## Crystals of space group P3m1: calculated volume per atom, formation energy and minimum direct gap

This memo covers 14 crystals of space group P3m1. For each one the table gives the volume per atom, formation energy and minimum direct gap, calculated with PBEsol in VASP 6.6.1.

| crystal | volume per atom (Å³) | formation energy (eV/atom) | minimum direct gap (eV) |
|---|---|---|---|
| MgZn2CdSe4 | 24.8 | -0.75 | 0.9 |
| Zn8SeS7 | 19.6 | -0.79 | 1.6 |
| Zn5HgTe4Se2 | 27.2 | -0.40 | 0.3 |
| Mg3CdS4 | 23.1 | -1.22 | 2.2 |
| Sc2Ga3BiN6 | 11.1 | -0.58 | 1.6 |
| Mg2HgS3 | 23.5 | -0.99 | 1.1 |
| MgZn5Se3S3 | 21.4 | -0.83 | 1.5 |
| MgZn5Te3Se3 | 25.9 | -0.55 | 0.6 |
| CaZnTeSe | 31.5 | -1.01 | 1.4 |
| Cd5HgSe2S4 | 26.1 | -0.52 | 0.3 |
| Cd6Se5S | 27.7 | -0.56 | 0.5 |
| YGa4InN6 | 13.0 | -0.57 | 0.8 |
| Mg2Pb2SeS3 | 28.7 | -0.81 | 1.8 |
| Cd5HgTe6 | 34.3 | -0.33 | 0.3 |

Sorting the table by minimum direct gap puts most crystals in roughly the reverse order by formation energy, so a larger minimum direct gap usually means a lower formation energy. Not every crystal fits. Compared with Mg2HgS3, Sc2Ga3BiN6 has a larger minimum direct gap (1.6 eV versus 1.1 eV) but a higher formation energy (-0.58 eV/atom versus -0.99 eV/atom). The 4 crystals that contain mercury have a mean minimum direct gap of 0.5 eV. For the others the mean is 1.3 eV.